## Electron affinity, ionisation energy and minimum direct gap across a set of films that contain sulfur

This section looks at 14 films that contain sulfur. For each of them, the electron affinity, ionisation energy and minimum direct gap were calculated with LDA, using CP2K. Before these calculations, the crystal structures were relaxed with PBE, which is another method.

| crystal | crystal structure | film | electron affinity (eV) | ionisation energy (eV) | minimum direct gap (eV) |
|---|---|---|---|---|---|
| AlGaS3(001) | C2/m | 6.9 Å | 5.0 | 6.656 | 1.9 |
| In2Te2S(010) | Cm | 8.5 Å | 4.4 | 5.530 | 1.2 |
| BiSbTe2S(010) | C2/m | 4.2 Å | 4.0 | 5.258 | 1.3 |
| La2SO6(001) | C2/c | 4.0 Å | 1.4 | 5.627 | 4.3 |
| Na2S(010) | Pnma | 10.8 Å | 2.7 | 4.253 | 1.6 |
| ZnS(11-20) | R3m | 5.8 Å | 3.8 | 6.240 | 2.5 |
| ZnCd3Se2S2(010) | Cm | 6.3 Å | 4.3 | 5.899 | 1.6 |
| Al2CS(11-20) | R3m | 10.4 Å | 4.0 | 4.793 | 0.9 |
| Cd3SeS2(11-20) | P3m1 | 4.3 Å | 4.1 | 6.116 | 2.0 |
| Ge5Te3SeS(010) | Cm | 4.1 Å | 4.1 | 5.064 | 1.0 |
| Zn2Hg2TeSe2S(11-20) | R3m | 4.3 Å | 4.0 | 5.761 | 1.7 |
| ZnCd2SeS2(11-20) | P3m1 | 8.3 Å | 4.5 | 5.992 | 1.5 |
| Pb2SeS(110) | P4mm | 15.3 Å | 4.2 | 4.816 | 0.7 |
| Ga2SeS2(100) | Imm2 | 5.6 Å | 4.4 | 5.898 | 1.6 |

When the crystals are compared, those with a higher ionisation energy usually also show a larger minimum direct gap, though there may be exceptions. In2Te2S(010) departs from this tendency: its ionisation energy is higher than that of Na2S(010) (5.530 eV against 4.253 eV), yet its minimum direct gap is smaller (1.2 eV against 1.6 eV). Taking only the 4 crystals that contain zinc, the mean ionisation energy comes out as 5.973 eV, compared with 5.401 eV for the remaining ones.